## Crystals that contain germanium, computed degree of spin polarisation near the Fermi level and net spin moment per atom

The table below lists the degree of spin polarisation near the Fermi level and net spin moment per atom of 7 crystals that contain germanium, calculated with LDA in GPAW. Prior to these calculations, all structures had been relaxed using r2SCAN. The mean atomic mass is not a product of the calculations. It is fixed by the chemical formula.

<table>
<tr><th>crystal</th><th>mean atomic mass (u)</th><th>degree of spin polarisation (%)</th><th>net moment per atom (μB)</th></tr>
<tr><td>Mn5FeGe2 (Amm2)</td><td>59.47</td><td>1.46</td><td>1.7</td></tr>
<tr><td>Mn3Ge (Cu3Au type)</td><td>59.36</td><td>13.84</td><td>1.6</td></tr>
<tr><td>Mn3Ge (P6_3/mmc)</td><td>59.36</td><td>22.23</td><td>1.6</td></tr>
<tr><td>Co2ReGe (Heusler)</td><td>94.18</td><td>33.76</td><td>0.4</td></tr>
<tr><td>Co4PtGe (P-6m2)</td><td>83.91</td><td>54.82</td><td>0.9</td></tr>
<tr><td>MnCo2Ge (Heusler)</td><td>61.36</td><td>84.48</td><td>1.2</td></tr>
<tr><td>CrCo2Ge (Heusler)</td><td>60.62</td><td>87.95</td><td>1.0</td></tr>
</table>

A larger net spin moment per atom generally goes together with a lower degree of spin polarisation near the Fermi level in this table. Comparing MnCo2Ge with Co2ReGe gives a counterexample. The net spin moment per atom is larger for MnCo2Ge (1.2 μB against 0.4 μB), while the degree of spin polarisation near the Fermi level is higher (84.48 % against 33.76 %).